Table of maximum gap near the Fermi level and defect formation energy for point defects in crystals that contain lead

I ran PBE+D3(BJ) calculations in GPAW for 8 point defects in crystals that contain lead. The table gives their maximum gap near the Fermi level and defect formation energy.

\begin{tabular}{lrrrr}
\hline
crystal & crystal structure & defect & max. gap near the Fermi level (eV) & defect formation energy (eV) \\
\hline
MgPbI4 & P-3m1 & Pb vacancy, cell of 23 atoms & 2.5 & 3.1 \\
SnPb2I4Br2 & P3m1 & I-on-Br antisite (next to 3 Sn), cell of 36 atoms & 2.0 & 0.3 \\
CdPbI4 & P3m1 & I vacancy (site 1 of 4), cell of 23 atoms & 1.4 & 2.6 \\
MgPb3I8 & P2/m & H interstitial, cell of 25 atoms & 1.4 & 2.0 \\
PbI2 & P6\_3mc & I vacancy (site 3 of 4), cell of 35 atoms & 1.1 & 1.3 \\
PbF4 & I4/mmm & Pb vacancy, cell of 24 atoms & 0.9 & 12.0 \\
ZnPbTeSe & R3m & Se vacancy, cell of 27 atoms & 0.5 & 1.7 \\
PbBi4Te7 & P-3m1 & Bi-on-Te antisite (site 3 of 4), cell of 36 atoms & 0.3 & 0.9 \\
\hline
\end{tabular}

Knowing the defect formation energy of a crystal here tells you little about its maximum gap near the Fermi level. The highest defect formation energy belongs to the Pb vacancy in PbF4, with 12.0 eV. The lowest belongs to the I-on-Br antisite in SnPb2I4Br2, with 0.3 eV.